**Density and volume per atom of selected crystals of space group Pm-3m**

The density and volume per atom of 8 crystals of space group Pm-3m were calculated with PBE, using VASP, and are collected in the table. The mean atomic mass column is obtained from the formula, not from the calculations.

\begin{tabular}{lrrr}
\hline
crystal & density (g/cm³) & volume per atom (Å³) & mean atomic mass (u) \\
\hline
RbPd3As & 6.899 & 23.09 & 95.93 \\
Ba3B2 & 3.812 & 37.78 & 86.72 \\
HfMo3Si3 & 6.708 & 19.47 & 78.66 \\
Zn3MoAs4 & 6.738 & 18.23 & 73.97 \\
Y4N & 4.970 & 24.70 & 73.93 \\
EuBe4 & 4.548 & 13.73 & 37.60 \\
ScS4 & 2.446 & 23.52 & 34.64 \\
Mg6F & 0.923 & 42.38 & 23.55 \\
\hline
\end{tabular}

Of all the entries, RbPd3As has the highest density, at 6.899 g/cm³. The lowest is that of Mg6F, at 0.923 g/cm³. There is a general tendency for the density to increase with the mean atomic mass. Compare Ba3B2 with Zn3MoAs4: the mean atomic mass is 86.72 u and 73.97 u respectively, so Ba3B2 has the higher mean atomic mass, yet its density is lower (3.812 g/cm³ against 6.738 g/cm³). Why is Ba3B2 less dense than Zn3MoAs4 when its atoms are heavier? They take up more room, 37.78 Å³ per atom compared with 18.23 Å³.